For 12 point defects in crystals that contain silicon, the table gives the defect formation energy, density of states near the Fermi level and outward shift of the neighbours as calculated with r2SCAN in VASP 6.6.1.

| crystal | crystal structure | defect | defect formation energy (eV) | DOS within 0.4 eV of the Fermi level (states/eV per atom) | mean outward shift of neighbours (Å) |
|---|---|---|---|---|---|
| Ti3MoSi4 | Pm | Ti-on-Mo antisite, cell of 32 atoms | -1.2 | 0.499 | 0.001 |
| Si2GeC | R3m | C-on-Ge antisite, cell of 28 atoms | -1.1 | 0.118 | -0.304 |
| ZrHfTa2Si4 | Pmm2 | Hf-on-Ta antisite (site 1 of 2), cell of 32 atoms | -0.3 | 0.434 | 0.041 |
| Si7C | Amm2 | Si vacancy (site 5 of 5), cell of 31 atoms | 2.1 | 0.161 | -0.448 |
| HfTiNb2Si4 | R3m | Nb vacancy (site 1 of 2), cell of 31 atoms | 2.2 | 0.470 | -0.164 |
| Si5C3 | P3m1 | Si-on-C antisite (site 2 of 3), cell of 32 atoms | 2.3 | 0.129 | 0.267 |
| TaW3Si8 | P4/mmm | Si vacancy (next to 5 Si, 2 Ta and 3 W), cell of 23 atoms | 2.8 | 0.341 | -0.012 |
| FePdSi4 | R-3m | Pd vacancy, cell of 23 atoms | 2.9 | 0.358 | -0.040 |
| YAlSi | Cmcm | Al-on-Y antisite, cell of 36 atoms | 3.4 | 0.315 | -0.032 |
| ZrSi | Pnma | Zr vacancy, cell of 31 atoms | 4.1 | 0.378 | -0.058 |
| Zr4Co7Si6 | Im-3m | Zr vacancy, cell of 33 atoms | 4.1 | 0.441 | -0.079 |
| TaSiC2 | R3m | C-on-Si antisite, cell of 28 atoms | 4.7 | 0.344 | -0.246 |

The density of states near the Fermi level does not follow the outward shift of the neighbours in any recognisable way within this table. The defects carry no charge, and atoms removed or added are exchanged with the pure elements.